**Calculated band gap and electron affinity of films with (100) faces that contain phosphorus**

The table below lists the band gap and electron affinity of 14 films with (100) faces that contain phosphorus, calculated at the PBE level with Quantum ESPRESSO 7.5.

```
crystal	crystal structure	film	band gap (eV)	electron affinity (eV)
Al4GaP5(100)	I-4m2	3.9 Å	2.2	3.8
Al2Ga3AsP4(100)	Imm2	3.9 Å	2.0	3.7
AlGa2P3(100)	Cmc2_1	17.5 Å	1.6	3.8
Al2GaP2N(100)	I-4m2	3.7 Å	1.5	3.6
Al4GaAs2P3(100)	Imm2	7.9 Å	1.3	4.2
AlGa4P5(100)	I-4m2	7.8 Å	1.3	4.1
GaInP2(100)	Pmn2_1	6.1 Å	1.2	4.3
In5AsP4(100)	Imm2	8.5 Å	1.1	4.0
VPO4(100)	I-4	10.5 Å	0.5	6.1
Al3Ga2As2P3(100)	Imm2	5.9 Å	0.5	5.0
Al6Sb2AsP3(100)	C2	6.1 Å	0.4	4.9
Al3Ga2As3P2(100)	Imm2	6.0 Å	0.4	4.9
Al3AsP2(100)	Pmn2_1	5.9 Å	0.4	5.1
Ga2SbAsP2(100)	Imm2	5.9 Å	0.3	4.8
```

There is a general tendency for the electron affinity to be smaller where the band gap is larger. VPO4(100) and Ga2SbAsP2(100) are an exception: the band gap of VPO4(100) is larger (0.5 eV against 0.3 eV), but its electron affinity of 6.1 eV is larger than that of Ga2SbAsP2(100) (4.8 eV).

At the top of the range for electron affinity is VPO4(100), with 6.1 eV. At the bottom is Al2GaP2N(100), with 3.6 eV. The 10 crystals that contain gallium have a mean electron affinity of 4.2 eV, against 5.0 eV for the remainder.